# Calculated density of states near the Fermi level, volume per atom and Debye temperature of crystals of space group Pm-3m

Here we have 14 crystals of space group Pm-3m. For each one the table gives the density of states near the Fermi level, volume per atom and Debye temperature. These are calculated values, from PBEsol runs in VASP.

| crystal | DOS within 0.2 eV of the Fermi level (states/eV per atom) | volume per atom (Å³) | elastic Debye temperature (K) |
|---|---|---|---|
| Y3MgO | 0.7 | 21.81 | 387.50 |
| Hf3PbB | 0.5 | 19.05 | 291.12 |
| Co4N | 1.3 | 9.88 | 565.36 |
| Cr4CN3 | 0.8 | 8.25 | 742.04 |
| Zr3TiC4 | 0.1 | 12.12 | 741.86 |
| MgSn3S4 | 0.1 | 22.39 | 309.95 |
| Ti3AlB | 0.6 | 15.15 | 680.95 |
| Cr3AlN | 1.1 | 10.83 | 663.57 |
| Ti4BN3 | 0.4 | 9.67 | 922.48 |
| S | 0.4 | 16.42 | 319.27 |
| Mg3GaN | 0.3 | 15.44 | 534.76 |
| Sc3BBi | 0.5 | 19.86 | 405.60 |
| Y3MgN | 1.1 | 22.41 | 392.76 |
| Ti3AlN4 | 0.4 | 9.14 | 970.95 |

The volume per atom and the Debye temperature tend to move in opposite directions in this table. A crystal with a larger volume per atom will most often have a lower Debye temperature. A few may break the pattern. Here is a case that breaks the rule. Y3MgN has a volume per atom of 22.41 Å³, Hf3PbB one of 19.05 Å³. So the volume per atom is larger for Y3MgN. Its Debye temperature is 392.76 K, though, and that is higher than 291.12 K for Hf3PbB.

We see the same kind of exception for Zr3TiC4 and Co4N. The volume per atom is larger for Zr3TiC4 (12.12 Å³) than for Co4N (9.88 Å³). The Debye temperature does not follow. It is higher for Zr3TiC4 (741.86 K) than for Co4N (565.36 K). Now group the crystals. Take the 4 that contain titanium. Their Debye temperature averages 829.06 K. For the rest, the average is 461.19 K.